# Calculated work function and density of states near the Fermi level of films with (001) faces

This table gives calculated work function and density of states near the Fermi level for 13 films with (001) faces. The method is PBE+rVV10L, and the program is VASP. The geometries are those obtained by relaxing each crystal with PBEsol.

```
crystal        crystal structure                     film  work function (eV)  DOS within 0.2 eV of the Fermi level (states/eV per atom)
Ta(001)                    Pm-3n                    8.5 Å                 3.8                                                      1.461
MoGe2(001)                I4/mmm                    4.1 Å                 4.4                                                      1.330
Co2P(001)                   Pnma                   13.1 Å                 4.9                                                      1.197
Ir(001)                      fcc                   13.4 Å                 5.7                                                      1.085
Ag2W11(001)                    –   8 Å, Ag at the surface                 4.4                                                      0.900
SrRuO3(001)                 Pnma                    8.3 Å                 4.5                                                      0.869
W(001)                         –    8 Å, W at the surface                 4.4                                                      0.816
TiSi2(001)                     –   7 Å, Si at the surface                 4.5                                                      0.453
NiSi(001)                      –  14 Å, Ni at the surface                 4.5                                                      0.399
ZrN(001)               rock salt                   20.5 Å                 2.3                                                      0.348
Ni4PtSi5(001)                  –  14 Å, Pt at the surface                 4.7                                                      0.330
ZrSi2(001)                  Cmcm                    9.1 Å                 4.4                                                      0.325
ScN(001)               rock salt                    8.9 Å                 3.6                                                      0.016
```

The density of states near the Fermi level does not follow the work function in any clear way within this set. Ir(001) has the largest work function in the table, 5.7 eV, and ZrN(001) has the smallest, at 2.3 eV.